### Table of Young's modulus, elastic constant C44 and minimum optical phonon frequency for crystals that contain selenium

For 15 crystals that contain selenium, we worked out the Young's modulus, elastic constant C44 and minimum optical phonon frequency. The method was PBEsol, and the program was the unnamed code. The table shows the values.

| crystal | Young's modulus (GPa) | C44 (GPa) | min. optical phonon at Γ (cm⁻¹) |
|---|---|---|---|
| ZrSe (NiAs type) | 198.62 | 146.7 | 168.9 |
| Sc5As4Se (I4/m) | 149.28 | 45.2 | 107.2 |
| Ge2SeS (R-3m) | 122.30 | 72.7 | -85.1 |
| LiAlCo4Se8 (F-43m) | 94.34 | 45.5 | 97.5 |
| Al2CuPSe2 (I-4m2) | 86.86 | 42.7 | 64.1 |
| Th2SeN2 (I4/mmm) | 76.70 | 4.5 | 60.7 |
| LiAl3As2Se2 (P-4m2) | 64.46 | 25.3 | 60.7 |
| Zn5CdTe3Se3 (P3m1) | 54.84 | 16.9 | 21.1 |
| Zn3HgTe2Se2 (P3m1) | 53.43 | 17.2 | 21.0 |
| BeAg2SnSe4 (I-4) | 50.47 | 23.0 | 26.6 |
| ZnHgTeSe (P3m1) | 44.60 | 15.2 | 24.3 |
| AlAgHg2Se4 (I-42m) | 44.09 | 22.6 | 22.1 |
| Hg2TeSe (R3m) | 37.20 | 11.9 | 19.0 |
| Cd2Hg2Te3Se (P3m1) | 35.97 | 11.2 | 20.0 |
| TlAgSe2 (I-42d) | 35.52 | 19.0 | 27.0 |

In the table, the elastic constant C44 ranges from 4.5 GPa for Th2SeN2 to 146.7 GPa for ZrSe. So ZrSe has the highest elastic constant C44 and Th2SeN2 the lowest elastic constant C44. There is a trend in the table. Crystals with a higher Young's modulus tend to have a higher elastic constant C44. Th2SeN2 and AlAgHg2Se4 go against this trend. The Young's modulus of Th2SeN2 is higher (76.70 GPa against 44.09 GPa). But its elastic constant C44 is lower (4.5 GPa against 22.6 GPa). ZnHgTeSe and TlAgSe2 are also an exception. ZnHgTeSe has the higher Young's modulus (44.60 GPa against 35.52 GPa), but its elastic constant C44 is lower (15.2 GPa against 19.0 GPa). Any negative frequency in the table is really an imaginary one. It means that this form of the structure is not stable.